# Calculated outward shift of the neighbours, gap between filled and empty levels and maximum shift of a host atom of point defects in crystals that contain oxygen

For 9 point defects in crystals that contain oxygen, outward shift of the neighbours, gap between filled and empty levels and maximum shift of a host atom were computed with VASP 6.6.1 at the PBEsol level and are collected below.

| crystal | crystal structure | defect | mean outward shift of neighbours (Å) | gap between filled and empty levels (eV) | max. shift of a host atom (Å) |
|---|---|---|---|---|---|
| SiO2 | Ima2 | O vacancy (site 1 of 3), cell of 35 atoms | -0.32 | 5.43 | 0.54 |
| MgZn3O4 | Amm2 | O vacancy (next to 1 Mg and 3 Zn), cell of 31 atoms | -0.15 | 1.46 | 0.27 |
| MnCr2O4 | I4_1md | Cr-on-Mn antisite, cell of 28 atoms | -0.03 | 0.00 | 0.08 |
| Ag5IO6 | R-3c | I-on-Ag antisite (6-fold site), cell of 24 atoms | 0.00 | 0.21 | 0.44 |
| NaCoO2 | R-3m | Na vacancy, cell of 27 atoms | 0.03 | 0.00 | 0.10 |
| Al2O3 | C2/m | Al vacancy (4-fold site), cell of 29 atoms | 0.10 | 0.12 | 0.14 |
| Cu7AgO4 | R-3m | Cu vacancy (site 2 of 3), cell of 23 atoms | 0.10 | 0.00 | 0.10 |
| Zn2GeSnO6 | R3 | Zn vacancy (site 2 of 2), cell of 39 atoms | 0.11 | 0.03 | 0.19 |
| MgIr2O4 | spinel | Mg vacancy, cell of 27 atoms | 0.19 | 0.00 | 0.20 |

The data show a tendency for gap between filled and empty levels to be larger where maximum shift of a host atom is larger. This does not hold for the Mg vacancy in MgIr2O4 and the Al vacancy in Al2O3: the Mg vacancy in MgIr2O4 has the larger maximum shift of a host atom (0.20 Å against 0.14 Å), but its gap between filled and empty levels is smaller (0.00 eV against 0.12 eV).